### Calculated volume per atom and maximum zone-centre phonon frequency without LO shift of crystals of space group P4/mmm

Using SevenNet 0.13.0 with SevenNet-0, the volume per atom and maximum zone-centre phonon frequency without LO shift were calculated for each of 10 crystals of space group P4/mmm, and the table records the results.

\begin{tabular}{lrr}
\hline
crystal & volume per atom (Å³) & max. phonon at Γ, no LO shift (cm⁻¹) \\
\hline
ZnIn2SiO6 & 10.6 & 867.6 \\
LiZr2AlO6 & 13.6 & 808.6 \\
SrHfSnPbO6 & 14.1 & 761.4 \\
Sr2MgPdO4 & 18.2 & 758.2 \\
Mn6AlSnC2 & 11.4 & 619.7 \\
CaCd2PbO4 & 15.7 & 529.7 \\
Sr6CSN2 & 25.7 & 424.2 \\
Na4BrCl3 & 22.3 & 200.4 \\
SrEuSe2 & 30.4 & 132.4 \\
CdSnSe2 & 25.6 & 91.0 \\
\hline
\end{tabular}

The largest volume per atom in the table belonged to SrEuSe2, at 30.4 Å³, while ZnIn2SiO6 had the smallest volume per atom, at 10.6 Å³. On the whole, the maximum zone-centre phonon frequency without LO shift was lower where the volume per atom was larger.

One exception was SrHfSnPbO6. Its volume per atom of 14.1 Å³ was larger than the 11.4 Å³ of Mn6AlSnC2, but its maximum zone-centre phonon frequency without LO shift of 761.4 cm⁻¹ was higher than the 619.7 cm⁻¹ of Mn6AlSnC2. We split the table into the 5 crystals that contain oxygen and the others. The mean volume per atom was 14.4 Å³ for the first group and 23.1 Å³ for the second.